For this exercise we calculated the mean nearest-neighbour distance and density of 14 crystals of space group I4/mmm with PBEsol, using SIESTA 5.4.2, and collected the results in the table.

```
crystal     mean nearest-neighbour distance (Å)  density (g/cm³)
LuAu2B2C                                 1.9564            12.38
CaLi2Ta2O7                               2.0230             6.28
GaO                                      2.0286             5.08
Sr2TiO4                                  2.1024             5.06
Na4LiF5                                  2.1960             2.73
La2CuO4                                  2.2029             6.82
Zr4HfN5                                  2.2655             8.64
Co2NiSi6                                 2.3008             5.01
NiCuSn                                   2.5095             9.26
CaRh2Si2                                 2.5306             6.11
CrMo2                                    2.6110             9.59
TiTaAl2                                  2.8021             7.32
ScAg2                                    2.8791             7.99
Ba2SnTe4                                 3.0275             5.38
```

The mean nearest-neighbour distance does not follow the density in any recognisable way in this set. The mean nearest-neighbour distance ranges from 1.9564 Å for LuAu2B2C to 3.0275 Å for Ba2SnTe4.